Computed volume per atom, density of states near the Fermi level, density and maximum atomic spin moment for crystals of the CsCl type that contain iron

For 6 crystals of the CsCl type that contain iron, the table gives the volume per atom, density of states near the Fermi level, density and maximum atomic spin moment obtained from r2SCAN calculations in GPAW 26.7.0.

```
crystal  volume per atom (Å³)  DOS within 0.2 eV of the Fermi level (states/eV per atom)  density (g/cm³)  max. spin moment of an atom (μB)
FeNi                    11.55                                                        1.3              8.2                               3.1
FePt                    14.30                                                        1.1             14.6                               3.3
GaFe                    12.85                                                        1.0              8.1                               2.4
FeRh                    13.55                                                        0.8              9.7                               3.4
FeAg                    15.25                                                        0.6              8.9                               3.1
FeCo                    11.50                                                        0.3              8.3                               3.1
```

No clear link between the density and the density of states near the Fermi level appears among these crystals. The highest density of states near the Fermi level in the table belongs to FeNi (1.3 states/eV per atom), the lowest to FeCo (0.3 states/eV per atom). With a density of 8.2 g/cm³ for FeNi and 8.3 g/cm³ for FeCo, the two are almost alike in this respect, while their densities of states near the Fermi level of 1.3 states/eV per atom and 0.3 states/eV per atom differ clearly.